# Band gaps of crystals that contain potassium

This table covers 10 crystals that contain potassium. The columns give band gaps, calculated with LDA in the unnamed plane-wave code. The mean atomic mass is not a calculated result. It follows from the formula.

| crystal | mean atomic mass (u) | band gap (eV) |
|---|---|---|
| KI (zinc blende) | 83.0 | 3.8 |
| KI (NiAs type) | 83.0 | 3.8 |
| KBr (zinc blende) | 59.5 | 4.1 |
| K2Se (antifluorite) | 52.4 | 2.1 |
| KCl (zinc blende) | 37.3 | 4.6 |
| KCl (CsCl type) | 37.3 | 5.1 |
| KNiF3 (cubic perovskite) | 31.0 | 1.0 |
| KF (zinc blende) | 29.0 | 5.1 |
| KF (P4/mmm) | 29.0 | 3.3 |
| K2CO3 (P6_3/mmc) | 23.0 | 3.4 |

In this table, the band gap does not follow the mean atomic mass in any clear way. In the series KF (zinc blende) 5.1 eV, KCl (zinc blende) 4.6 eV, KBr 4.1 eV, KI (zinc blende) 3.8 eV, one element changes down its group. The band gap falls at every step.